### Crystals of space group I-4: mean nearest-neighbour distance and effective electron mass

Calculations with PBEsol, run in Quantum ESPRESSO, supplied the mean nearest-neighbour distance and effective electron mass of the 10 crystals of space group I-4 collected in the table below. One column stands apart: the mean atomic mass is read off the formula, not obtained from the calculations.

| crystal | mean nearest-neighbour distance (Å) | electron mass (mₑ) | mean atomic mass (u) |
|---|---|---|---|
| In2CdSe4 | 2.6067 | 0.1 | 94 |
| ZrSnSe4 | 2.5394 | 0.7 | 88 |
| Al2CuAgSe4 | 2.4277 | 0.1 | 68 |
| AgAuRe2O8 | 1.8630 | 0.8 | 67 |
| LiAuRe2O8 | 1.8471 | 0.7 | 59 |
| CaAl2Se4 | 2.4701 | 0.2 | 59 |
| HfZn4SiO8 | 1.8318 | 0.3 | 43 |
| RbKTc2O8 | 1.9071 | 2.5 | 37 |
| NaLiAsPN4 | 1.8242 | 0.5 | 24 |
| LiGeBO4 | 1.5906 | 0.6 | 22 |

- The mean nearest-neighbour distance spans a range from 1.5906 Å for LiGeBO4 up to 2.6067 Å for In2CdSe4.
- Broadly speaking, a higher mean atomic mass goes hand in hand with a larger mean nearest-neighbour distance in this table.
- The comparison between LiAuRe2O8 and RbKTc2O8 breaks the pattern. The mean atomic mass is 59 u for LiAuRe2O8 and 37 u for RbKTc2O8, but the mean nearest-neighbour distance of LiAuRe2O8, 1.8471 Å, is smaller than the 1.9071 Å found for RbKTc2O8.
- Although Al2CuAgSe4 and AgAuRe2O8 share almost the same mean atomic mass, namely 68 u and 67 u, they differ markedly in mean nearest-neighbour distance, with 2.4277 Å and 1.8630 Å.